Point defects in crystals that contain tin with their calculated maximum gap near the Fermi level and defect formation energy

Below are 8 point defects in crystals that contain tin with their maximum gap near the Fermi level and defect formation energy. The values come from PBEsol calculations run in VASP.

| crystal | crystal structure | defect | max. gap near the Fermi level (eV) | defect formation energy (eV) |
|---|---|---|---|---|
| Mg2SiSnN4 | Ama2 | Si-on-Sn antisite, cell of 32 atoms | 0.8 | -2.5 |
| SnPbB2O6 | R-3 | B vacancy, cell of 39 atoms | 2.9 | 9.8 |
| ZnSnO3 | R32 | Li interstitial, cell of 41 atoms | 1.1 | -0.8 |
| Si4SnC5 | Cm | F interstitial, cell of 31 atoms | 1.4 | 1.2 |
| Si2GeSnO8 | Cmm2 | O interstitial, cell of 25 atoms | 2.7 | 2.6 |
| CdCu2SnSe4 | I-42m | Cd-on-Sn antisite, cell of 32 atoms | 0.3 | 0.5 |
| Na4SnO4 | P-1 | O vacancy (site 3 of 4), cell of 35 atoms | 1.3 | 3.2 |
| CdSnO3 | C2/m | Sn-on-Cd antisite, cell of 30 atoms | 0.5 | -0.3 |

In most pairs of crystals, the one with the larger maximum gap near the Fermi level also has the higher defect formation energy. The Si-on-Sn antisite in Mg2SiSnN4 and the Cd-on-Sn antisite in CdCu2SnSe4 go against this. Although the Si-on-Sn antisite in Mg2SiSnN4 has the larger maximum gap near the Fermi level of the two (0.8 eV and 0.3 eV), its defect formation energy of -2.5 eV is lower than the 0.5 eV of the Cd-on-Sn antisite in CdCu2SnSe4. At one end of the defect formation energy column stands the B vacancy in SnPbB2O6 with 9.8 eV. At the other end stands the Si-on-Sn antisite in Mg2SiSnN4 with -2.5 eV. The 5 crystals that contain oxygen have a mean defect formation energy of 2.9 eV. For the others, the mean is -0.3 eV. These energies are for neutral defects. The pure elements serve as the source and sink of atoms.